### Point defects in crystals that contain gallium: maximum atomic spin moment and gap between filled and empty levels

Listed: maximum atomic spin moment and gap between filled and empty levels of 7 point defects in crystals that contain gallium, computed with PBEsol+D3 in SIESTA 5.4.2. A separate r2SCAN relaxation preceded these calculations.

| crystal | crystal structure | defect | max. spin moment of an atom (μB) | gap between filled and empty levels (eV) |
|---|---|---|---|---|
| AlGa2N3 | Imm2 | Al vacancy, cell of 29 atoms | 0.63 | 0.481 |
| LaGaO3 | R-3c | Ga vacancy, cell of 29 atoms | 0.40 | 0.000 |
| ZnGa2S4 | I-4 | Sb-doped, cell of 35 atoms | 0.50 | 0.306 |
| GaInSe2 | – | Pb-doped, sheet, cell of 32 atoms | 0.26 | 0.236 |
| AlGa3O6 | R3 | Ga vacancy (site 3 of 3), cell of 39 atoms | 0.53 | 0.072 |
| GaAlN2 | P3m1 | Al vacancy (site 1 of 2), cell of 31 atoms | 0.60 | 0.000 |
| Al2Ga3InN6 | Cm | Ga vacancy (site 3 of 3), cell of 35 atoms | 0.56 | 0.000 |

No clear relation between the maximum atomic spin moment and the gap between filled and empty levels is seen in this table.